### Results for films with (110) faces: surface energy and mean nearest-neighbour distance

This section reports calculated values of the surface energy and mean nearest-neighbour distance for 15 films with (110) faces. All calculations were carried out in UPET at the PET-MAD-S 1.6 level.

```
crystal         crystal structure    film  surface energy (J/m²)  mean nearest-neighbour distance (Å)
ZnCu2Hg(110)                 Pmmm   4.3 Å                   0.91                                2.577
AlP(110)              zinc blende   3.9 Å                   0.79                                2.287
ScAlN2(110)                P4/mmm   6.5 Å                   1.28                                2.065
MgCuBi(110)          half-Heusler  11.2 Å                   0.72                                2.683
VAl(110)                   P4/mmm   3.8 Å                   1.90                                2.584
LiAg(110)               CsCl type   6.7 Å                   0.66                                2.662
Li2GaPd(110)                F-43m   8.5 Å                   0.96                                2.536
RbNaF2(110)                P4/mmm   5.3 Å                   0.10                                2.411
TaVRu2(110)                P4/mmm   8.3 Å                   2.84                                2.564
BaTe(110)               rock salt   7.5 Å                   0.62                                3.462
BaZnPdSb2(110)             P4/nmm   4.8 Å                   0.62                                2.824
BeSe(110)             zinc blende   7.3 Å                   0.55                                2.176
WMo(110)                CsCl type   4.4 Å                   3.11                                2.585
AlRu(110)               CsCl type   8.4 Å                   2.43                                2.557
Ra(110)                       bcc  14.3 Å                   0.23                                4.602
```

The largest mean nearest-neighbour distance in the table belongs to Ra(110) (4.602 Å), whereas the smallest mean nearest-neighbour distance is found for ScAlN2(110) (2.065 Å). No clear relation between mean nearest-neighbour distance and surface energy can be seen in this table. The crystals ZnCu2Hg(110) and TaVRu2(110) have nearly the same mean nearest-neighbour distance (2.577 Å and 2.564 Å) but clearly different values of surface energy (0.91 J/m² and 2.84 J/m²).